## Gap between filled and empty levels and maximum atomic spin moment for a set of point defects in crystals that contain tantalum

For 9 point defects in crystals that contain tantalum, the gap between filled and empty levels and maximum atomic spin moment below were computed with PBE using Quantum ESPRESSO. Structures: relaxed with PBEsol before these calculations.

| crystal | crystal structure | defect | gap between filled and empty levels (eV) | max. spin moment of an atom (μB) |
|---|---|---|---|---|
| LuYTa2O8 | P2 | Ti-doped, cell of 24 atoms | 0.00 | 0.117 |
| YTaO4 | P2/c | 25% Hf | 0.11 | 0.127 |
| NaLiTa2O6 | R3 | Ta vacancy (site 1 of 2), cell of 39 atoms | 0.91 | 0.262 |
| Y2TaNbO8 | C2 | H interstitial, cell of 25 atoms | 0.20 | 0.315 |
| ScTaO4 | I4_1md | W-doped, cell of 36 atoms | 0.00 | 0.334 |
| Na2TaNbO6 | R-3 | Na-on-Ta antisite, cell of 40 atoms | 0.00 | 0.377 |
| Ta2O5 | C2/c | 5% N | 0.23 | 0.526 |
| Li2TaSbO6 | R3 | Sb vacancy, cell of 39 atoms | 0.00 | 0.811 |
| LiTaO3 | R3c | Ru-doped, cell of 40 atoms | 0.76 | 1.404 |

These data show no clear trend of maximum atomic spin moment with gap between filled and empty levels. Averaged over the 3 crystals that contain lithium, the gap between filled and empty levels is 0.56 eV, against 0.09 eV for the remainder.